Computed minimum direct gap, density and mean nearest-neighbour distance of crystals that contain zirconium

For 9 crystals that contain zirconium, the table reports the minimum direct gap, density and mean nearest-neighbour distance. These are calculated values: the unnamed code was used with rVV10 throughout. The mean atomic mass in the table is not a result of the calculations. It follows directly from the chemical formula.

| crystal | structure | mean atomic mass (u) | minimum direct gap (eV) | density (g/cm³) | mean nearest-neighbour distance (Å) |
|---|---|---|---|---|---|
| ZrSnSe2S2 | P3m1 | 72 | 1.112 | 4.791 | 2.6586 |
| ZrSeS | P3m1 | 67 | 1.218 | 4.561 | 2.6324 |
| ZrSeS | Cm | 67 | 0.709 | 4.543 | 2.6252 |
| Zr3Se2S4 | P-3m1 | 62 | 0.978 | 4.297 | 2.6176 |
| Zr3SeS5 | R3 | 57 | 1.262 | 4.004 | 2.6018 |
| ZrHfS4 | P-3m1 | 66 | 1.410 | 4.805 | 2.5790 |
| ZrTiP2Cl2 | Pm | 45 | 1.569 | 3.336 | 2.5072 |
| SrZrSnPbO6 | F-43m | 60 | 3.074 | 6.950 | 2.2441 |
| Ba3ZrTi2O9 | Cmm2 | 50 | 2.375 | 5.872 | 2.1314 |

There is a tendency, with some exceptions, for the minimum direct gap to be smaller in crystals where the mean nearest-neighbour distance is larger. ZrSnSe2S2 and ZrSeS (Cm) go against this tendency. The mean nearest-neighbour distance of ZrSnSe2S2 (2.6586 Å) is larger than that of ZrSeS (Cm) (2.6252 Å), yet its minimum direct gap (1.112 eV) is larger than the minimum direct gap of ZrSeS (Cm) (0.709 eV). The mean nearest-neighbour distance ranges from 2.1314 Å for Ba3ZrTi2O9 to 2.6586 Å for ZrSnSe2S2.